Results for point defects in crystals that contain aluminium: change in volume per atom and distance to the site's neighbours

Below are calculated values of change in volume per atom and distance to the site's neighbours for 8 point defects in crystals that contain aluminium. All calculations used LDA in CP2K.

| crystal | crystal structure | defect | change in volume (%) | mean distance to neighbours (Å) |
|---|---|---|---|---|
| AlF3 | R-3c | Ga-doped, cell of 32 atoms | -0.388 | 1.871 |
| AlIn2Sb3 | I-4m2 | 10% Ge | -0.331 | 2.696 |
| AlAs | zinc blende | P-doped, cell of 54 atoms | 0.273 | 2.496 |
| ScAl3 | P4/mmm | 16.7% Ge, −1.5% biaxial strain in the (001) plane | 0.444 | 2.856 |
| Ti4AlN3 | P6_3/mmc | 16.7% C | 0.814 | 2.098 |
| AlBiO3 | R3c | Ga-doped, cell of 40 atoms | 1.271 | 1.971 |
| AlInSbAs | P3m1 | 11.1% Te | 1.956 | 2.824 |
| ZnAl2O4 | spinel | 25% Si | 2.031 | 1.794 |

The extremes of change in volume per atom are 2.031 % for ZnAl2O4 with 25% Si and -0.388 % for Ga-doped AlF3. In this table, the change in volume per atom and the distance to the site's neighbours show no clear relation.